**Table of gap between filled and empty levels and maximum atomic spin moment for point defects in crystals that contain oxygen**

The table lists gap between filled and empty levels and maximum atomic spin moment for 6 point defects in crystals that contain oxygen, calculated with LDA in GPAW 26.7.0. The crystal structures were relaxed beforehand with r2SCAN.

| crystal | crystal structure | defect | gap between filled and empty levels (eV) | max. spin moment of an atom (μB) |
|---|---|---|---|---|
| K2CO3 | C2/c | 25% B | 0.000 | 0.186 |
| Mg4ZnCdO6 | P2/m | Mg vacancy (site 2 of 2), cell of 23 atoms | 0.000 | 0.241 |
| HfSiSn2O8 | Immm | Sn vacancy, cell of 23 atoms | 0.000 | 0.358 |
| HfGeO4 | I4_1/a | Ge vacancy, cell of 23 atoms | 0.146 | 0.441 |
| SrRuP2O8 | C2/m | 12.5% N | 0.108 | 0.528 |
| Ta2O5 | Pmmn | 12.5% Rh | 0.089 | 0.795 |

In general, where the maximum atomic spin moment is larger, the gap between filled and empty levels is larger too. Compare Ta2O5 with 12.5% Rh (maximum atomic spin moment 0.795 μB, gap between filled and empty levels 0.089 eV) with the Ge vacancy in HfGeO4 (maximum atomic spin moment 0.441 μB, gap between filled and empty levels 0.146 eV). Here the crystal with the larger maximum atomic spin moment has the smaller gap between filled and empty levels.